# Crystals of space group P-3m1 that contain nitrogen: elastic constant C12, elastic constant C44 and volume per atom

This page collects 7 crystals of space group P-3m1 that contain nitrogen together with their elastic constant C12, elastic constant C44 and volume per atom, which we calculated with PBE using VASP. Note on the columns: the mean atomic mass follows from the formula alone and does not depend on the calculations.

<table>
<tr><th>crystal</th><th>C12 (GPa)</th><th>mean atomic mass (u)</th><th>C44 (GPa)</th><th>volume per atom (Å³)</th></tr>
<tr><td>YGa2N3</td><td>123.2</td><td>45</td><td>74.0</td><td>11.4</td></tr>
<tr><td>YSc2N3</td><td>93.3</td><td>37</td><td>134.7</td><td>12.6</td></tr>
<tr><td>AlIn2N3</td><td>129.7</td><td>50</td><td>100.8</td><td>11.5</td></tr>
<tr><td>YIn2N3</td><td>97.0</td><td>60</td><td>70.9</td><td>13.6</td></tr>
<tr><td>YAl2N3</td><td>131.9</td><td>31</td><td>118.9</td><td>10.5</td></tr>
<tr><td>Li2ZrN2</td><td>65.9</td><td>27</td><td>104.3</td><td>10.2</td></tr>
<tr><td>LaIn2N3</td><td>98.3</td><td>68</td><td>54.6</td><td>14.8</td></tr>
</table>

The highest elastic constant C44 in the table belongs to YSc2N3 (134.7 GPa), and the lowest to LaIn2N3 (54.6 GPa). The elastic constant C44 and the mean atomic mass broadly move in opposite directions here, with a higher elastic constant C44 typically paired with a lower mean atomic mass. One exception to this is YSc2N3, which has a higher elastic constant C44 than Li2ZrN2 (134.7 GPa against 104.3 GPa), yet its mean atomic mass of 37 u is higher than the 27 u of Li2ZrN2. A clean trend appears in the series YAl2N3 118.9 GPa, YGa2N3 74.0 GPa, YIn2N3 70.9 GPa: as one element is exchanged for the next one down its group, the elastic constant C44 goes down at each step. If we separate out the 3 crystals that contain indium, their mean elastic constant C44 is 75.4 GPa, against 108.0 GPa for the remainder of the table.